I ran PBEsol calculations in the unnamed code for 11 point defects in crystals that contain zirconium, and the table collects their outward shift of the neighbours and density of states near the Fermi level.

| crystal | crystal structure | defect | mean outward shift of neighbours (Å) | DOS within 0.4 eV of the Fermi level (states/eV per atom) |
|---|---|---|---|---|
| ZrVSe4 | Pc | Se vacancy (site 4 of 4), cell of 23 atoms | 0.200 | 0.39 |
| ZrTiH2 | Pmmm | Zr-on-Ti antisite, cell of 32 atoms | 0.118 | 0.60 |
| Zr4C3N | Pm-3m | N vacancy, cell of 31 atoms | 0.090 | 0.24 |
| ZrHfN2 | P4/mmm | Hf vacancy, +1% biaxial strain in the (001) plane, cell of 31 atoms | 0.078 | 0.30 |
| ZrHfTiN3 | Imm2 | N vacancy (site 3 of 3), cell of 29 atoms | 0.067 | 0.40 |
| ZrTa4C5 | R-3m | C vacancy (site 2 of 3), cell of 39 atoms | 0.055 | 0.31 |
| ZrNb3C4 | R-3m | Nb vacancy (site 1 of 2), cell of 31 atoms | 0.054 | 0.30 |
| ZrHfTi2N2 | Cmmm | Hf vacancy, cell of 23 atoms | 0.045 | 0.61 |
| ZrHf7CN7 | Cm | N vacancy (site 1 of 7), cell of 31 atoms | 0.037 | 0.26 |
| Zr2Hf3N5 | R-3m | Hf-on-Zr antisite, cell of 30 atoms | −0.030 | 0.30 |
| Zr5TaGe4 | P4/m | Zr vacancy (4-fold site), cell of 29 atoms | −0.037 | 0.57 |

Of all entries, the Se vacancy in ZrVSe4 has the largest outward shift of the neighbours, at 0.200 Å, and the Zr vacancy in Zr5TaGe4 has the smallest, at −0.037 Å. In this set, outward shift of the neighbours and density of states near the Fermi level do not seem to be related in any clear way.